Calculated density of states near the Fermi level and Fermi velocity of crystals of three elements

Calculations with VASP at the LAK level furnish the density of states near the Fermi level and Fermi velocity of the 12 crystals of three elements collected in the following table. Structural relaxation had been carried out in advance with PBEsol. The mean atomic mass requires no calculation, being determined by the composition.

| crystal | structure | DOS within 0.2 eV of the Fermi level (states/eV per atom) | mean Fermi velocity (×10⁵ m/s) | mean atomic mass (u) |
|---|---|---|---|---|
| ZrHfN2 | P4/mmm | 0.3 | 10.4 | 74 |
| Ta2CN | P4/mmm | 0.3 | 10.2 | 97 |
| BaCdSn2 | Amm2 | 0.4 | 6.5 | 122 |
| HfNbN2 | P4/mmm | 0.4 | 8.7 | 75 |
| ZrNbN2 | P4/mmm | 0.4 | 8.3 | 53 |
| GaAlSb2 | R-3m | 0.5 | 9.6 | 85 |
| TiMoN2 | P4/mmm | 0.6 | 5.4 | 43 |
| CuAgRu | P3m1 | 0.8 | 4.2 | 91 |
| FeCoNi2 | R-3m | 0.8 | 3.7 | 58 |
| HgRu2Si | P4/mmm | 1.0 | 3.4 | 108 |
| TiTaW2 | Pmmm | 1.1 | 5.0 | 149 |
| NiCuRu | I4mm | 1.1 | 3.0 | 74 |

There is a general tendency for the Fermi velocity to be lower in those crystals whose density of states near the Fermi level is higher. Compare GaAlSb2 with BaCdSn2. With 0.5 states/eV per atom against 0.4 states/eV per atom, GaAlSb2 has a higher density of states near the Fermi level, yet its Fermi velocity of 9.6 ×10⁵ m/s is higher than the 6.5 ×10⁵ m/s of BaCdSn2. A similar departure is seen for TiTaW2 relative to FeCoNi2: with a density of states near the Fermi level of 1.1 states/eV per atom against 0.8 states/eV per atom, TiTaW2 has the higher value, and yet its Fermi velocity is higher, 5.0 ×10⁵ m/s compared with 3.7 ×10⁵ m/s for FeCoNi2.